Below are calculated values of densities of states near the Fermi level for 16 crystals that contain nickel. The calculations used WC in FLEUR. Structures were relaxed beforehand with LDA. The column of mean atomic mass comes from the formula, not from the calculations.

| crystal | mean atomic mass (u) | DOS within 0.2 eV of the Fermi level (states/eV per atom) |
|---|---|---|
| ZrTiNi2Si4 (Pm) | 46.10 | 0.33 |
| Fe3NiB2 (Fmm2) | 41.31 | 0.88 |
| Ni2PdPtSi4 (Pm) | 66.40 | 0.32 |
| Fe3Ni3Pt2 (P4mm) | 91.72 | 0.94 |
| Co2NiSn2 (P3m1) | 82.80 | 0.93 |
| In2CoNi (P4/mmm) | 86.82 | 0.55 |
| NiSi (Pnma) | 43.39 | 0.26 |
| CoNiSi4 (R-3m) | 38.33 | 0.17 |
| TaMnAlNi (F-43m) | 80.39 | 0.75 |
| Co2NiSi2 (P3m1) | 46.55 | 0.73 |
| Co2NiGe2 (P3m1) | 64.36 | 0.83 |
| NiSi2 (fluorite) | 38.29 | 0.29 |
| GaNi6Si (P4/mmm) | 56.25 | 0.92 |
| Ti3NiSi4 (Pm) | 39.33 | 0.48 |
| TaAl2Ni (I-4m2) | 73.40 | 0.76 |
| Co2NiSi6 (P-3m1) | 38.34 | 0.22 |

Of all entries, Fe3Ni3Pt2 shows the highest density of states near the Fermi level (0.94 states/eV per atom). The lowest density of states near the Fermi level belongs to CoNiSi4 (0.17 states/eV per atom). Crystals with a higher mean atomic mass mostly have a higher density of states near the Fermi level as well. The tendency has exceptions. Compare Ni2PdPtSi4 with Fe3NiB2. The mean atomic mass of Ni2PdPtSi4 is higher, at 66.40 u versus 41.31 u. Its density of states near the Fermi level, at 0.32 states/eV per atom versus 0.88 states/eV per atom, is lower all the same. ZrTiNi2Si4 and Co2NiSi2 match closely in mean atomic mass (46.10 u, 46.55 u). Their density of states near the Fermi level values of 0.33 states/eV per atom and 0.73 states/eV per atom do not. Whether each of these crystals can be made is not shown by the calculations. Some are known only in theory.